## Computed band gap and electron affinity of films that contain sulfur

This table lists band gap and electron affinity for 12 films that contain sulfur. All values were calculated with LDA in VASP 6.6.1. The input structures had been relaxed with PBEsol.

\begin{tabular}{lrrrr}
\hline
crystal & crystal structure & film & band gap (eV) & electron affinity (eV) \\
\hline
Y2SO2(11-20) & P-3m1 & 3.8 Å & 2.56 & 2.67 \\
CaPbS2(11-20) & R-3m & 4.1 Å & 2.52 & 2.70 \\
LiGaS2(100) & Pna2\_1 & 9.8 Å & 2.37 & 3.88 \\
Na4SnS4(001) & P-42\_1c & 6.9 Å & 2.00 & 4.11 \\
Al2S3(0001) & R-3c & 5.4 Å & 1.93 & 4.20 \\
AlPS4(100) & I-4 & 11.1 Å & 1.85 & 4.77 \\
SnS(010) & Pnma & 8.0 Å & 1.04 & 4.30 \\
ZnSiCS(11-20) & R3m & 9.9 Å & 0.99 & 4.23 \\
Hg2TeS(11-20) & P3m1 & 8.8 Å & 0.79 & 4.72 \\
SrCu2S2(101) & I4/mmm & 10.7 Å & 0.63 & 4.09 \\
Ge3TeSeS(010) & Cm & 5.9 Å & 0.52 & 4.47 \\
PtSnS4(110) & Imma & 7.6 Å & 0.47 & 5.52 \\
\hline
\end{tabular}

The electron affinity ranges from 2.67 eV for Y2SO2(11-20) to 5.52 eV for PtSnS4(110). Where the band gap is larger, the electron affinity is usually smaller. Compare AlPS4(100) with SrCu2S2(101). The band gap of AlPS4(100), 1.85 eV, is larger than the 0.63 eV of SrCu2S2(101). The electron affinity of AlPS4(100), 4.77 eV, is larger than the 4.09 eV of SrCu2S2(101). This goes against the tendency.